For 14 crystals of three elements I calculated the c-axis Drude plasma energy and electron mean free path at 300 K with PBEsol, using the unnamed code, and collected the results below.

| crystal | structure | c-axis Drude plasma energy (eV) | electron mean free path at 300 K (nm) |
|---|---|---|---|
| Li2PdH2 | I4/mmm | 1.079 | 33.6 |
| Cu2RuMo | P4/mmm | 2.572 | 5.5 |
| Y3Zn2Au | P4/mmm | 2.934 | 2.9 |
| Ti2AlRu | P4/mmm | 2.998 | 2.1 |
| Zr2TiIn | P4/mmm | 3.934 | 3.4 |
| ZrMoC2 | P-6m2 | 3.991 | 11.4 |
| Mo2SiP | P-6m2 | 4.169 | 8.3 |
| AgRh2Ru | P3m1 | 4.348 | 3.9 |
| NbVC2 | R-3m | 5.056 | 3.2 |
| ZrAlC2 | R-3m | 5.174 | 4.6 |
| Hf3C2N | I4/mmm | 5.567 | 11.8 |
| NiIrRu2 | P3m1 | 6.203 | 6.9 |
| TiTa2C3 | I4/mmm | 6.692 | 6.1 |
| TaMoN | P3m1 | 7.205 | 2.2 |

There is no clear trend linking c-axis Drude plasma energy to electron mean free path at 300 K among these crystals. Li2PdH2 has the longest electron mean free path at 300 K in the table at 33.6 nm, and Ti2AlRu the shortest at 2.1 nm.